The following 9 crystals of the CsCl type were calculated with r2SCAN in GPAW, and the table gives their formation energy and lattice parameter a.

| crystal | formation energy (eV/atom) | a (Å) |
|---|---|---|
| FeNi | 0.035 | 2.848 |
| YP | -1.271 | 3.473 |
| SbAs | 0.459 | 3.567 |
| YAs | -1.256 | 3.570 |
| CaHg | -0.595 | 3.767 |
| NaPb | -0.211 | 3.794 |
| YSb | -0.964 | 3.797 |
| CaCd | -0.371 | 3.816 |
| YBi | -0.754 | 3.883 |

In this table the lattice parameter a is largest for YBi and smallest for FeNi, with values of 3.883 Å and 2.848 Å. No clear dependence of the lattice parameter a on the formation energy can be read from the table. The lattice parameter a increases steadily along the series YP 3.473 Å, YAs 3.570 Å, YSb 3.797 Å, YBi 3.883 Å.